Calculated effective electron mass and effective hole mass of crystals that contain tellurium

The table below gives the effective electron mass and effective hole mass of 7 crystals that contain tellurium, all calculated with MS1 in VASP.

| crystal | structure | electron mass (mₑ) | hole mass (mₑ) |
|---|---|---|---|
| MgGa2TeSe3 | P1 | 0.2 | 0.440 |
| SrAg2Te2 | P-3m1 | 0.1 | 0.217 |
| MgGa2Te2Se2 | C2 | 0.2 | 0.353 |
| Al2TeS2 | I4_1md | 0.5 | 1.888 |
| AlGa3Te2S4 | Cm | 0.5 | 1.827 |
| Zn2Be3CdTe3Se3 | P31m | 0.2 | 0.353 |
| Al3GaTe2S4 | Cm | 0.4 | 1.845 |

No crystal in the table exceeds the effective hole mass of Al2TeS2, which is 1.888 mₑ, and none falls below that of SrAg2Te2, which is 0.217 mₑ. Crystals with a larger effective hole mass tend to have a larger effective electron mass as well, although the relation is not strict.

Compared with AlGa3Te2S4, Al3GaTe2S4 has the larger effective hole mass (1.845 mₑ against 1.827 mₑ) and yet the smaller effective electron mass (0.4 mₑ against 0.5 mₑ). The 3 crystals that contain sulfur have a mean effective hole mass of 1.853 mₑ, against 0.341 mₑ for the others.